None of the values in this table are measured. The Poisson's ratio, bulk modulus, longitudinal speed of sound and minimum optical phonon frequency of these 16 crystals that contain carbon come from PET-OMAD-S calculations carried out in UPET.

| crystal | Poisson's ratio | bulk modulus (GPa) | longitudinal speed of sound (km/s) | min. optical phonon at Γ (cm⁻¹) |
|---|---|---|---|---|
| Ta2C3 (Pnma) | 0.2016 | 244 | 6.3 | 106.56 |
| Zr3HfC3N (R3m) | 0.2212 | 226 | 7.2 | 111.18 |
| ZrHf2C3 (I4/mmm) | 0.2246 | 223 | 6.3 | 118.01 |
| Hf2AlC (R-3m) | 0.2288 | 123 | 4.8 | 128.93 |
| ZrTaC2 (R-3m) | 0.2419 | 257 | 6.7 | 149.58 |
| Zr2SiC (Pmc2_1) | 0.2446 | 174 | 7.0 | 104.98 |
| Si14GeC (P-42m) | 0.2566 | 96 | 8.0 | 96.23 |
| Ta3VC4 (Pmmm) | 0.2656 | 301 | 6.4 | 66.77 |
| VW2CN2 (Amm2) | 0.2676 | 346 | 6.8 | 123.77 |
| Ta2NbV2C5 (Imm2) | 0.2804 | 291 | 7.0 | 87.98 |
| Hf3WCN3 (P4mm) | 0.2820 | 269 | 5.6 | 67.36 |
| Ta6CN2 (P312) | 0.2837 | 264 | 5.3 | 103.07 |
| NbC (WC type) | 0.3128 | 261 | 7.3 | 439.98 |
| TiNbSiC (R3m) | 0.3398 | 172 | 6.7 | 160.02 |
| MoSiC2 (P6_3mc) | 0.3401 | 211 | 7.6 | 64.76 |
| Ti4Ge3C (Pm) | 0.3417 | 107 | 5.5 | 97.68 |

Knowing the minimum optical phonon frequency of a crystal here tells you little about its Poisson's ratio.